The table below lists the minimum direct gap and electron affinity of 11 films with (010) faces, calculated with PBE in VASP 6.6.1. The structures used here come from an earlier relaxation with r2SCAN, not with the method used for these values.

| crystal | crystal structure | film | minimum direct gap (eV) | electron affinity (eV) |
|---|---|---|---|---|
| ZrHfO4(010) | Pmmn | 7.1 Å | 3.609 | 2.29 |
| NaNO2(010) | Imm2 | 10.8 Å | 2.009 | 4.33 |
| Nb2O5(010) | Pmmn | 19.3 Å | 1.847 | 4.55 |
| Al2GaAs3(010) | Imm2 | 12.1 Å | 1.566 | 4.08 |
| Li3Al2GaO6(010) | C2/m | 8.5 Å | 3.458 | 2.55 |
| Tl3AsSe2S(010) | Cm | 4.8 Å | 1.955 | 2.56 |
| Y2Si2O7(010) | P2_1/c | 10.8 Å | 4.185 | 2.19 |
| AlGaAsP(010) | Cm | 5.9 Å | 0.483 | 4.92 |
| Si5Sn(010) | Imm2 | 11.9 Å, H-capped | 0.620 | 3.66 |
| NbVO5(010) | Cm | 9.2 Å | 1.826 | 4.99 |
| Sc4AlGaN6(010) | C2/m | 13.8 Å | 0.636 | 2.70 |

Crystals with a larger minimum direct gap mostly have a smaller electron affinity. NaNO2(010) and Sc4AlGaN6(010) go against this. The minimum direct gap of NaNO2(010) is larger (2.009 eV against 0.636 eV), but its electron affinity is larger than that of Sc4AlGaN6(010) (4.33 eV against 2.70 eV). The smallest electron affinity belongs to Y2Si2O7(010), at 2.19 eV. The largest belongs to NbVO5(010), at 4.99 eV.